Point defects in crystals that contain zinc compared by maximum shift of a host atom and defect formation energy

Here we look at 16 point defects in crystals that contain zinc. For each one, the table gives the maximum shift of a host atom and defect formation energy, calculated with MACE-MPA-0+D3(BJ) using MACE.

```
crystal     crystal structure                                                                               defect  max. shift of a host atom (Å)  defect formation energy (eV)
MgZn2Se3                 P3m1                                                    Mg interstitial, cell of 25 atoms                           2.80                           1.3
Mg4ZnCdO6                  Cm                                                    Cd interstitial, cell of 37 atoms                           2.37                           3.8
ZnI2O6                     P3                                                    Li interstitial, cell of 28 atoms                           2.12                          -3.4
Zn2HgTe2Se               P3m1                                 Te vacancy (next to 3 Hg and 1 Zn), cell of 23 atoms                           0.80                           1.0
MgZnO2                   R-3m           O interstitial, −1.6% biaxial strain in the (0001) plane, cell of 29 atoms                           0.61                           2.2
ZnCdTe2                   R3m                                                         Cd vacancy, cell of 27 atoms                           0.42                           1.4
Mg6ZnCdO8                P2/m                                                     H interstitial, cell of 33 atoms                           0.41                           1.6
Zn2CdO3                  P3m1                                           O vacancy (next to 4 Zn), cell of 23 atoms                           0.38                           4.4
MgZn4O5                   R3m                                            O vacancy (site 1 of 5), cell of 29 atoms                           0.35                           4.3
MgZnCd2O4                 R3m                                    Mg-on-Cd antisite (site 2 of 2), cell of 32 atoms                           0.22                          -3.4
Zn6Te2SeS3               Pmm2                                                    Li interstitial, cell of 25 atoms                           0.20                          -0.4
Mg3ZnO4                  Pmm2  O vacancy (site 1 of 4), +0.75% biaxial strain in the (010) plane, cell of 31 atoms                           0.17                           6.0
InGaZnO4                  R3m                                                    Ag interstitial, cell of 29 atoms                           0.17                           4.3
Cu2ZnSnS4               I-42m                                                  Zn-on-Sn antisite, cell of 32 atoms                           0.11                           0.0
Zn2CdHgS4                  Cm         Hg-on-Cd antisite, +1% biaxial strain in the (10-10) plane, cell of 32 atoms                           0.05                           1.0
MgZnCdO3                 P3m1                                    Zn-on-Mg antisite (site 2 of 2), cell of 36 atoms                           0.03                           2.5
```

The largest maximum shift of a host atom belongs to the Mg interstitial in MgZn2Se3 (2.80 Å), and the smallest to the Zn-on-Mg antisite in MgZnCdO3 (0.03 Å). Knowing the maximum shift of a host atom of a crystal here does not tell you much about its defect formation energy.

A quick note on the defects: they are neutral, and the energies refer to atoms exchanged with the pure elements.